Band gap and volume per atom of crystals that contain barium

Here are the calculated band gap and volume per atom of 10 crystals that contain barium. Method: MS2, run in VASP. The mean atomic mass was not computed. It is taken from each formula.

```
crystal	structure	band gap (eV)	volume per atom (Å³)	mean atomic mass (u)
BaTiSe3	P3m1	0.8	26.805	84.4
BaO	P6_3/mmc	2.4	24.490	76.7
BaFe2As2	I4/mmm	0.0	19.017	79.8
BaPbO3	Imma	0.2	15.900	78.5
Ba2ZrPbO6	I4/m	2.4	15.220	66.9
Ba2MnWO6	Fm-3m	0.6	13.724	60.9
BaWO3	cubic perovskite	0.0	13.128	73.8
BaTiSnPbO6	F-43m	3.2	13.063	60.7
BaTiO3	cubic perovskite	2.1	12.738	46.6
BaSr2Ru3O9	Cmmm	0.0	12.429	50.7
```

In most cases, the crystal with the higher mean atomic mass also has the larger volume per atom. Not all crystals follow this. BaFe2As2 has a higher mean atomic mass than BaO, 79.8 u against 76.7 u. Its volume per atom, 19.017 Å³, is still smaller than the 24.490 Å³ of BaO. In volume per atom, BaSr2Ru3O9 sits at the bottom with 12.429 Å³. BaTiSe3 sits at the top with 26.805 Å³. These results say nothing about whether all the crystals can be made. Some exist only in calculations.